# Films that contain chlorine: ionisation energy, band gap, mean nearest-neighbour distance and electron affinity

The numbers below are calculated, not measured: ionisation energy, band gap, mean nearest-neighbour distance and electron affinity for 11 films that contain chlorine, obtained with r2SCAN in the unnamed plane-wave code.

\begin{tabular}{lrrrrrr}
\hline
crystal & crystal structure & film & ionisation energy (eV) & band gap (eV) & mean nearest-neighbour distance (Å) & electron affinity (eV) \\
\hline
Li2ClF(11-20) & P3m1 & 7.1 Å & 7.6 & 6.384 & 1.926 & 1.18 \\
RbCl(001) & rock salt & 10.0 Å & 6.3 & 5.484 & 3.284 & 0.83 \\
NaLiCl2(11-20) & R-3m & 9.4 Å & 6.7 & 5.448 & 2.519 & 1.24 \\
KCl(110) & – & 11 Å, K at the surface & 6.1 & 5.096 & 3.089 & 0.96 \\
LaClO(100) & P4/nmm & 8.3 Å & 6.0 & 4.726 & 2.548 & 1.28 \\
ThCl4(110) & I4\_1/amd & 9.0 Å & 8.5 & 4.109 & 2.691 & 4.43 \\
Na3Ag2Cl5(010) & Immm & 11.0 Å & 5.6 & 2.778 & 2.745 & 2.77 \\
Cd2PCl(11-20) & R3m & 4.3 Å & 5.8 & 2.260 & 2.466 & 3.59 \\
AgCl(001) & – & 11 Å, Ag at the surface & 5.8 & 1.674 & 2.740 & 4.13 \\
Sr10N5Cl2F3(001) & – & 13 Å, Cl at the surface & 3.3 & 1.498 & 2.572 & 1.78 \\
Si3SnCl(100) & – & 13 Å, H-capped, Cl at the surface & 6.0 & 0.986 & 2.300 & 5.03 \\
\hline
\end{tabular}

There is a general tendency for the electron affinity to be smaller when the band gap is larger, but it is a tendency, not a strict rule. Compare ThCl4(110) with Sr10N5Cl2F3(001). Although ThCl4(110) has the larger band gap, 4.109 eV against 1.498 eV, its electron affinity of 4.43 eV is larger than that of Sr10N5Cl2F3(001), 1.78 eV.